The following table summarizes calculated densities of states near the Fermi level for 7 crystals of two elements. The calculations employed LDA as implemented in SIESTA. The geometries used here were obtained from an earlier relaxation with PBEsol. Unlike the other columns, the mean atomic mass is determined by the formula alone and not by the calculations.

| crystal | structure | mean atomic mass (u) | DOS within 0.2 eV of the Fermi level (states/eV per atom) |
|---|---|---|---|
| HfB2 | P6/mmm | 66.70 | 0.10 |
| Pt5Ir4 | I4/mmm | 193.81 | 1.42 |
| FeCo | Cmme | 57.39 | 1.27 |
| AlMo3 | Pm-3n | 78.71 | 0.43 |
| Ba2Ca5 | C2/m | 67.86 | 1.21 |
| YCo5 | P6/mmm | 63.93 | 1.72 |
| MnFe2 | Fmmm | 55.54 | 1.21 |

The highest density of states near the Fermi level in the table, 1.72 states/eV per atom, belongs to YCo5, and the lowest, 0.10 states/eV per atom, to HfB2. For the crystals listed, the mean atomic mass shows no evident dependence on the density of states near the Fermi level.